None of the values in this table are measured. The distance to the site's neighbours and change in volume per atom of these 19 arsenic-doped crystals come from PBE calculations carried out in the unnamed plane-wave code.

| crystal | crystal structure | defect | mean distance to neighbours (Å) | change in volume (%) |
|---|---|---|---|---|
| SiO2 | P1 | As-doped, cell of 24 atoms | 2.31 | 2.317 |
| MnNiP | P-62m | As-doped, cell of 27 atoms | 2.47 | 1.474 |
| Sr3LaSi8 | R32 | As-doped, cell of 24 atoms | 2.57 | 1.287 |
| Co3NiSi8 | Pmmm | As-doped, cell of 24 atoms | 2.34 | 1.241 |
| Si2Ge2Sn | R3m | As-doped, cell of 30 atoms | 2.64 | 1.053 |
| MnSi2 | I4/mcm | As-doped, cell of 24 atoms | 2.47 | 0.907 |
| LaFe4P12 | Im-3 | As-doped, cell of 34 atoms | 2.37 | 0.879 |
| Cu2S | Cmcm | As-doped, cell of 24 atoms | 2.34 | 0.651 |
| NaSb3F10 | P6_3 | As-doped, cell of 28 atoms | 1.79 | 0.578 |
| Si3Sn | P-4m2 | As-doped, cell of 32 atoms | 2.59 | 0.545 |
| AlGa2In2P5 | I-4m2 | As-doped, cell of 50 atoms | 2.61 | 0.448 |
| NiGe | Pnma | As-doped, cell of 32 atoms | 2.43 | 0.197 |
| Ti2Ta2Si3Ge | Pm | As-doped, cell of 32 atoms | 2.77 | −0.272 |
| CuAu3Sn4 | P-3m1 | As-doped, cell of 32 atoms | 2.76 | −0.645 |
| PbSe | rock salt | As-doped, cell of 32 atoms | 3.04 | −0.751 |
| La4BiSb | I4mm | As-doped, cell of 30 atoms | 3.30 | −1.200 |
| B2Te5 | I4/m | As-doped, cell of 28 atoms | 2.94 | −2.402 |
| Sb4Te4SeS | P1 | As-doped, cell of 30 atoms | 2.78 | −3.446 |
| HgTe | P3_221 | As-doped, cell of 24 atoms | 2.57 | −3.809 |

- The distance to the site's neighbours runs from 1.79 Å for As-doped NaSb3F10 up to 3.30 Å for As-doped La4BiSb.
- Compare change in volume per atom and distance to the site's neighbours and you find that the larger the change in volume per atom, the smaller the distance to the site's neighbours, in most but not all cases.
- The tendency does not hold everywhere. Take As-doped Si2Ge2Sn and As-doped NiGe: As-doped Si2Ge2Sn has the larger change in volume per atom, 1.053 % against 0.197 %, but its distance to the site's neighbours of 2.64 Å is larger than the 2.43 Å of As-doped NiGe.